### Calculated work function and density of states near the Fermi level for films that contain nitrogen

Below are calculated work function and density of states near the Fermi level for 9 films that contain nitrogen. Method: PBE, program: SIESTA 5.4.2. The crystal structures were relaxed with PBEsol beforehand.

```
crystal         crystal structure    film  work function (eV)  DOS within 0.2 eV of the Fermi level (states/eV per atom)
NbVN2(100)                   Imm2   4.3 Å                 3.5                                                        0.8
Ta2V3CN4(110)              I4/mmm   6.3 Å                 3.1                                                        0.6
Ta2Nb3CN4(110)             I4/mmm   8.8 Å                 3.1                                                        0.5
Ti3Nb2N5(110)              I4/mmm   8.6 Å                 2.7                                                        0.4
ZrHfTiN3(010)                Imm2   6.7 Å                 2.2                                                        0.3
ZrHfTi2N4(100)             I4/mmm  11.0 Å                 2.3                                                        0.4
Zr6CN5(010)                  Cmmm  20.6 Å                 2.0                                                        0.3
NbMoN2(11-20)               P-6m2   8.7 Å                 3.8                                                        0.4
Zr4CN3(010)                  C2/m   6.5 Å                 2.7                                                        0.5
```

There is a rough trend. A higher density of states near the Fermi level usually comes with a larger work function. Compare Ta2V3CN4(110) and NbMoN2(11-20): Ta2V3CN4(110) has a density of states near the Fermi level of 0.6 states/eV per atom and NbMoN2(11-20) one of 0.4 states/eV per atom, so Ta2V3CN4(110) has the higher density of states near the Fermi level. Its work function is smaller, though: 3.1 eV for Ta2V3CN4(110), 3.8 eV for NbMoN2(11-20). Splitting the table: 4 crystals contain zirconium, and their mean work function is 2.3 eV, against 3.2 eV for the remaining ones.